Lattice parameter a and density in a set of crystals of space group Pmm2 that contain chlorine

We used VASP with r2SCAN+rVV10 to calculate the lattice parameter a and density of 6 crystals of space group Pmm2 that contain chlorine. The table shows what came out.

```
crystal,a (Å),density (g/cm³)
Cr2SCl2O,3.2807,3.404
ZrTiN2Cl2,3.4001,3.643
FeCoPCl,3.5425,4.702
BaPbPCl,4.3173,5.442
BaPbAsCl,4.4127,5.820
BaPbNCl,3.7752,6.131
```

Most of the time, the crystals whose lattice parameter a is larger are also the ones whose density is higher. This does not hold for BaPbPCl and BaPbNCl, though: the lattice parameter a of BaPbPCl is larger (4.3173 Å compared with 3.7752 Å), yet its density is lower than that of BaPbNCl (5.442 g/cm³ compared with 6.131 g/cm³).

The lattice parameter a rises steadily along BaPbNCl 3.7752 Å, BaPbPCl 4.3173 Å, BaPbAsCl 4.4127 Å, where one element moves down its group of the periodic table. We split the table into the 3 crystals that contain lead and the others. The mean lattice parameter a is 4.1684 Å for the first group and 3.4078 Å for the second.